The band gaps given here for 9 crystals that contain tin are calculated values (PBEsol+U, VASP 6.6.1). All crystal structures were relaxed beforehand with PBE. Values of the mean atomic mass were obtained from the formula, not from the calculations. Whether each of these crystals can be made is not determined by these calculations, and some are known only on paper.

```
crystal    structure  mean atomic mass (u)  band gap (eV)
HfSnO4        I4_1md                 60.20           1.95
Zn2Sn3O5        R-3m                 56.69           0.00
MgCd2SnO4       P3m1                 53.98           0.00
Cd2GeSnO6         R3                 51.22           1.02
Al2SnPbO6     P4/mmm                 47.59           0.00
BaTi2SnO6       P4mm                 44.78           1.79
CaSnO3        I4/mcm                 41.36           2.03
Zr2TiSnO8      I-42m                 39.75           2.14
Ca2TiSnO6     P4/mmm                 34.27           2.12
```

For the 3 crystals that contain titanium, the mean band gap is 2.02 eV. For the remaining crystals it is 0.83 eV. With some exceptions, the crystals with a larger band gap are those with a lower mean atomic mass. An exception is HfSnO4: its band gap is larger than that of Al2SnPbO6 (1.95 eV against 0.00 eV), yet its mean atomic mass is higher (60.20 u against 47.59 u).